### Computed change in volume per atom and distance to the site's neighbours in point defects in crystals that contain tin

Shown below are 12 point defects in crystals that contain tin with their change in volume per atom and distance to the site's neighbours. All values were calculated with PBEsol using GPAW.

```
crystal    crystal structure                                          defect  change in volume (%)  mean distance to neighbours (Å)
Si4Ge5Sn3               P3m1                                        11.1% Al                  -1.2                             2.45
Cd2SnO4                 Pbam                      Bi-doped, cell of 28 atoms                   2.3                             2.20
SnO2                  rutile                                          25% Ge                  35.1                             2.56
IrSn2               fluorite                                        6.25% Sb                   0.2                             2.73
NbSn2                   Fddd                                        12.5% Sb                  -0.4                             3.35
CdSnAs2                I-42d                                        12.5% Al                  -0.4                             2.50
SiGe3Sn4                P3m1  25% In, +3% biaxial strain in the (0001) plane                   0.6                             2.71
GeSn             zinc blende                                           25% P                  -0.1                             2.63
Si3Sn                  P-4m2                      Bi-doped, cell of 32 atoms                   0.4                             2.67
Ge7Sn                   Amm2                                        14.3% As                   2.6                             2.55
Si6SnC                    P1                      Al-doped, cell of 32 atoms                  -1.9                             2.51
HfSn3Se8                R-3m                       P-doped, cell of 24 atoms                  -1.2                             2.58
```

No consistent pattern links the distance to the site's neighbours to the change in volume per atom in these data.